### Substitution energy, change in volume per atom and maximum gap near the Fermi level for a set of beryllium-doped crystals

This table gives the substitution energy, change in volume per atom and maximum gap near the Fermi level of 6 beryllium-doped crystals. The figures were calculated, using r2SCAN+D3(BJ) within the unnamed code.

```json
[
  {"crystal": "SnSe2", "crystal structure": "CdI2 type", "defect": "Be-doped, cell of 27 atoms", "substitution energy (eV)": 2.3, "change in volume (%)": -5.91, "max. gap near the Fermi level (eV)": 0.491},
  {"crystal": "MgGeP2", "crystal structure": "I-42d", "defect": "Be-doped, cell of 40 atoms", "substitution energy (eV)": 0.8, "change in volume (%)": -2.11, "max. gap near the Fermi level (eV)": 1.696},
  {"crystal": "Cu2ZnSnS4", "crystal structure": "I-42m", "defect": "Be-doped, cell of 32 atoms", "substitution energy (eV)": -0.2, "change in volume (%)": -1.92, "max. gap near the Fermi level (eV)": 0.376},
  {"crystal": "SiC", "crystal structure": "P6_3mc", "defect": "Be-doped, cell of 48 atoms", "substitution energy (eV)": 4.0, "change in volume (%)": -0.22, "max. gap near the Fermi level (eV)": 1.853},
  {"crystal": "SiO2", "crystal structure": "P4_2/mnm", "defect": "Be-doped, cell of 48 atoms", "substitution energy (eV)": 5.8, "change in volume (%)": -0.01, "max. gap near the Fermi level (eV)": 6.711},
  {"crystal": "SnS2", "crystal structure": "P6_3mc", "defect": "Be-doped, cell of 24 atoms", "substitution energy (eV)": 0.6, "change in volume (%)": 0.44, "max. gap near the Fermi level (eV)": 1.404}
]
```

As a general trend, a crystal with a higher substitution energy tends to have a larger maximum gap near the Fermi level too. Compare Be-doped SnSe2 with Be-doped MgGeP2. The substitution energy is 2.3 eV for Be-doped SnSe2 and 0.8 eV for Be-doped MgGeP2, so Be-doped SnSe2 has the higher substitution energy, but its maximum gap near the Fermi level is smaller: 0.491 eV against 1.696 eV. If we separate out the 3 crystals that contain tin, their mean maximum gap near the Fermi level comes to 0.757 eV, compared with 3.420 eV for the rest. All defects considered here are neutral. Their energies are given for atoms exchanged with the pure elements.